This table gathers calculated values of the electron affinity and minimum direct gap for 17 films that contain gallium. All of them come from LDA calculations run in GPAW 26.7.0.

| crystal | crystal structure | film | electron affinity (eV) | minimum direct gap (eV) |
|---|---|---|---|---|
| GaCuSe2(110) | I-42d | 3.9 Å | 3.92 | 1.85 |
| AlGa4As5(010) | Cm | 4.0 Å | 3.94 | 1.71 |
| Ga3AlAs4(010) | Cm | 4.0 Å | 4.00 | 1.79 |
| Ga2InSbAs2(11-20) | P3m1 | 8.4 Å | 4.03 | 0.97 |
| GaInSb2(100) | Pmn2_1 | 8.8 Å | 4.05 | 1.17 |
| GaAuTe2(11-20) | P3m1 | 4.4 Å | 4.14 | 1.78 |
| GaAl3As4(010) | Cm | 9.9 Å | 4.15 | 1.62 |
| Ga2SbAs(110) | – | 8 Å, Sb at the surface | 4.19 | 0.91 |
| Ga2InAs3(100) | Imm2 | 8.1 Å | 4.19 | 1.08 |
| GaAlSb2(11-20) | R3m | 8.6 Å | 4.30 | 1.00 |
| Ga2S3(100) | Imm2 | 12.6 Å | 4.33 | 1.80 |
| Ga3Sb2As(100) | I-4m2 | 8.4 Å | 4.34 | 0.43 |
| Ga2GeTe(11-20) | R3m | 8.3 Å | 4.34 | 0.74 |
| Al3GaSbAs3(010) | Cm | 8.1 Å | 4.42 | 1.25 |
| GaInBiAs(11-20) | P3m1 | 6.5 Å | 4.53 | 0.81 |
| GaIn2AsP2(010) | Imm2 | 6.1 Å | 4.69 | 0.81 |
| Ga2AsP(11-20) | R3m | 5.9 Å | 5.19 | 0.47 |

- Among all entries, Ga2AsP(11-20) shows the largest electron affinity and GaCuSe2(110) the smallest electron affinity, with values of 5.19 eV and 3.92 eV respectively.
- As a broad tendency, the crystals with a larger electron affinity are the ones with a smaller minimum direct gap, though not in every case.
- One exception is Ga2S3(100) compared with Ga2InSbAs2(11-20). Although the electron affinity of Ga2S3(100) is larger, at 4.33 eV against 4.03 eV, its minimum direct gap of 1.80 eV is larger than the 0.97 eV of Ga2InSbAs2(11-20).
- For Ga3AlAs4(010) and GaInSb2(100), the electron affinity is almost equal, at 4.00 eV and 4.05 eV, whereas the minimum direct gap is clearly different, at 1.79 eV and 1.17 eV.